The table below lists the maximum gap near the Fermi level and maximum atomic spin moment of 9 point defects in crystals that contain oxygen, calculated with optB86b-vdW in VASP. All structures were relaxed with r2SCAN before these calculations were carried out.

| crystal | crystal structure | defect | max. gap near the Fermi level (eV) | max. spin moment of an atom (μB) |
|---|---|---|---|---|
| CaGa2O4 | spinel | Na-doped, cell of 28 atoms | 2.78 | 0.17 |
| K2PO3F | Pnma | K vacancy (8-fold site), cell of 27 atoms | 4.80 | 0.12 |
| Mg2SiO4 | P-3m1 | Ga-doped, cell of 42 atoms | 4.65 | 0.15 |
| Ni2SiO4 | spinel | Cl-doped, cell of 28 atoms | 0.61 | 1.53 |
| ZrO2 | P2_1/c | Cd-doped, cell of 24 atoms | 3.52 | 0.36 |
| K3NbO8 | I-42m | N-doped, cell of 24 atoms | 1.30 | 0.45 |
| HfTiO4 | I-4m2 | Hf vacancy, cell of 29 atoms | 2.20 | 1.01 |
| Sr3AlO4F | I4/mcm | Cd-doped, cell of 36 atoms | 3.50 | 0.17 |
| BeO | wurtzite | P-doped, cell of 72 atoms | 4.59 | 0.33 |

Maximum atomic spin moment and maximum gap near the Fermi level run roughly against each other: the crystals with a larger maximum atomic spin moment mostly have a smaller maximum gap near the Fermi level. An exception is found for Cd-doped ZrO2 and Na-doped CaGa2O4: Cd-doped ZrO2 has the larger maximum atomic spin moment of the two (0.36 μB against 0.17 μB), yet its maximum gap near the Fermi level is larger (3.52 eV against 2.78 eV). In terms of maximum gap near the Fermi level, the K vacancy in K2PO3F comes out on top with 4.80 eV, and Cl-doped Ni2SiO4 at the bottom with 0.61 eV.